# Crystals of space group P-3m1, calculated net spin moment per atom and formation energy

The table lists net spin moment per atom and formation energy for 11 crystals of space group P-3m1, calculated with PBEsol in SIESTA. Mean atomic mass comes from the formula, not from the calculations.

```json
[
  {"crystal": "TiNb2O6", "mean atomic mass (u)": 37, "net moment per atom (μB)": 0.027, "formation energy (eV/atom)": -2.710},
  {"crystal": "LaSc2TiO6", "mean atomic mass (u)": 37, "net moment per atom (μB)": 0.099, "formation energy (eV/atom)": -3.321},
  {"crystal": "Ba3Ru2SnO9", "mean atomic mass (u)": 58, "net moment per atom (μB)": 0.253, "formation energy (eV/atom)": -2.157},
  {"crystal": "CoCu5", "mean atomic mass (u)": 63, "net moment per atom (μB)": 0.257, "formation energy (eV/atom)": 0.055},
  {"crystal": "VPtTe4", "mean atomic mass (u)": 126, "net moment per atom (μB)": 0.259, "formation energy (eV/atom)": -0.282},
  {"crystal": "NiPd", "mean atomic mass (u)": 83, "net moment per atom (μB)": 0.508, "formation energy (eV/atom)": 0.092},
  {"crystal": "CoCuPd", "mean atomic mass (u)": 76, "net moment per atom (μB)": 0.635, "formation energy (eV/atom)": 0.111},
  {"crystal": "Li2FeO2", "mean atomic mass (u)": 20, "net moment per atom (μB)": 0.800, "formation energy (eV/atom)": -1.529},
  {"crystal": "CrFeTe2", "mean atomic mass (u)": 91, "net moment per atom (μB)": 1.014, "formation energy (eV/atom)": 0.101},
  {"crystal": "MnCoPd", "mean atomic mass (u)": 73, "net moment per atom (μB)": 1.393, "formation energy (eV/atom)": 0.154},
  {"crystal": "Fe3Co2Pt", "mean atomic mass (u)": 80, "net moment per atom (μB)": 2.069, "formation energy (eV/atom)": -0.021}
]
```

Crystals with a higher formation energy mostly have a larger net spin moment per atom as well. Compare CoCuPd with Fe3Co2Pt. With 0.111 eV/atom, CoCuPd has the higher formation energy (against -0.021 eV/atom), yet its net spin moment per atom of 0.635 μB is smaller than the 2.069 μB of Fe3Co2Pt.